## Computed volume per atom, formation energy and density for crystals that contain copper

Computed with MACE-MPA-0 (MACE): volume per atom, formation energy and density for 10 crystals that contain copper. The mean atomic mass column is taken from the formula, not calculated.

| crystal | structure | volume per atom (Å³) | mean atomic mass (u) | formation energy (eV/atom) | density (g/cm³) |
|---|---|---|---|---|---|
| CuSe | wurtzite | 21.24 | 71.3 | -0.1314 | 5.6 |
| CuSO4 | F-43m | 20.42 | 26.6 | -1.1301 | 2.2 |
| ZrCu | R-3m | 18.39 | 77.4 | 0.1442 | 7.0 |
| ZrCuSi2 | P4/nmm | 15.53 | 52.7 | -0.5486 | 5.6 |
| Al4Cu | I4/m | 15.38 | 34.3 | -0.0146 | 3.7 |
| TiCu | WC type | 14.54 | 55.7 | 0.1083 | 6.4 |
| Al2Cu3Ir3 | R-3m | 13.83 | 102.7 | -0.1568 | 12.3 |
| Cu3As | Cu3Au type | 13.28 | 66.4 | 0.0435 | 8.3 |
| NiCu2Ag | I-4m2 | 13.21 | 73.4 | 0.1394 | 9.2 |
| VCu3 | P4/mmm | 12.31 | 60.4 | 0.0687 | 8.1 |

CuSe tops the table in volume per atom with 21.24 Å³, while VCu3 sits at the bottom with 12.31 Å³. A larger volume per atom usually goes with a lower density. Al2Cu3Ir3 breaks the pattern relative to VCu3, with a larger volume per atom (13.83 Å³ vs 12.31 Å³) but a higher density (12.3 g/cm³ vs 8.1 g/cm³). Although Al2Cu3Ir3 has the larger volume per atom, its atoms average 102.7 u while those of VCu3 average 60.4 u. Density is mean atomic mass divided by volume per atom, so Al2Cu3Ir3 ends up the denser of the two.